**Change in volume per atom and distance to the site's neighbours of point defects in crystals that contain selenium**

Below are 10 point defects in crystals that contain selenium. Their change in volume per atom and distance to the site's neighbours come from calculations with r2SCAN+D3(BJ) in VASP 6.6.1.

| crystal | crystal structure | defect | change in volume (%) | mean distance to neighbours (Å) |
|---|---|---|---|---|
| HfSeS | P-3m1 | I-doped, cell of 24 atoms | 3.1 | 2.94 |
| In4Se3S | P3m1 | 8.33% Br | 0.5 | 2.87 |
| Hf2Sn2Se5S3 | Pm | Cl-doped, cell of 24 atoms | 0.1 | 2.74 |
| TiSe5 | Cmcm | 10% Te | 2.5 | 2.71 |
| Pt2Se3S | Pm | 25% Sb | 6.0 | 2.66 |
| PtSe2 | CdI2 type | 16.7% Mg | -1.5 | 2.65 |
| MoSe2 | P6_3/mmc | Re-doped, cell of 24 atoms | -0.4 | 2.51 |
| Al2TeSe | P3m1 | Zn-doped, cell of 32 atoms | -1.7 | 2.51 |
| MoTeSe | R3m | S-doped, cell of 48 atoms | -0.8 | 2.40 |
| WMoSe2S2 | Pm | 12.5% P | -0.5 | 2.39 |

There is a trend in the table. Crystals with a larger change in volume per atom tend to have a larger distance to the site's neighbours. The trend does not hold for Pt2Se3S with 25% Sb and In4Se3S with 8.33% Br. Pt2Se3S with 25% Sb has a change in volume per atom of 6.0 % and In4Se3S with 8.33% Br one of 0.5 %. Still, the distance to the site's neighbours of Pt2Se3S with 25% Sb is smaller: 2.66 Å against 2.87 Å. The same happens with WMoSe2S2 with 12.5% P and Zn-doped Al2TeSe. WMoSe2S2 with 12.5% P has a larger change in volume per atom than Zn-doped Al2TeSe, -0.5 % compared with -1.7 %. Its distance to the site's neighbours is smaller, though: 2.39 Å compared with 2.51 Å. The distance to the site's neighbours is largest for I-doped HfSeS, at 2.94 Å. It is smallest for WMoSe2S2 with 12.5% P, at 2.39 Å. The mean distance to the site's neighbours is 2.43 Å for the 3 crystals that contain molybdenum. It is 2.73 Å for the other crystals.